# Maximum atomic spin moment and maximum gap near the Fermi level in point defects in crystals that contain zinc

For 12 point defects in crystals that contain zinc, the maximum atomic spin moment and maximum gap near the Fermi level were calculated with PBEsol using SIESTA, and the results are collected in the following table. All structures had first been relaxed using r2SCAN, and these calculations start from the relaxed geometries.

```
crystal    crystal structure                                      defect  max. spin moment of an atom (μB)  max. gap near the Fermi level (eV)
Mg2ZnO3                P-3m1                Zn vacancy, cell of 23 atoms                              0.23                                 3.5
KZnF3       cubic perovskite            F interstitial, cell of 36 atoms                              0.07                                 4.4
ZnAl2Se4                 I-4  Al vacancy (site 1 of 2), cell of 34 atoms                              0.41                                 0.7
ZnO                 wurtzite                  Mo-doped, cell of 36 atoms                              1.58                                 0.9
Cu2ZnSnS4                I-4                  Mn-doped, cell of 32 atoms                              4.25                                 0.3
InGaZnO4                 R3m                  Ca-doped, cell of 28 atoms                              0.08                                 1.6
MgZnO2                  C2/m  Zn vacancy (site 1 of 2), cell of 23 atoms                              0.22                                 2.5
ZnWO4                   P2/c                                     12.5% N                              0.67                                 1.5
ZnS                   P6_3mc                  Re-doped, cell of 32 atoms                              0.56                                 1.3
ScZnInO4                 R3m                Zn vacancy, cell of 27 atoms                              0.55                                 1.8
MgZn2O3                 P3m1                  Ag-doped, cell of 48 atoms                              0.29                                 1.0
Zn2SiO4                I-42d                  In-doped, cell of 28 atoms                              0.15                                 2.2
```

The values of maximum gap near the Fermi level span the interval between Mn-doped Cu2ZnSnS4, at 0.3 eV, and the F interstitial in KZnF3, at 4.4 eV. As a rule, though not without exceptions, the crystals whose maximum atomic spin moment is larger are those whose maximum gap near the Fermi level is smaller. A case that does not fit is that of the Zn vacancy in Mg2ZnO3 and Ca-doped InGaZnO4. The maximum atomic spin moment is 0.23 μB for the Zn vacancy in Mg2ZnO3 and 0.08 μB for Ca-doped InGaZnO4, and the maximum gap near the Fermi level is 3.5 eV and 1.6 eV, so the crystal with the larger maximum atomic spin moment here has the larger maximum gap near the Fermi level.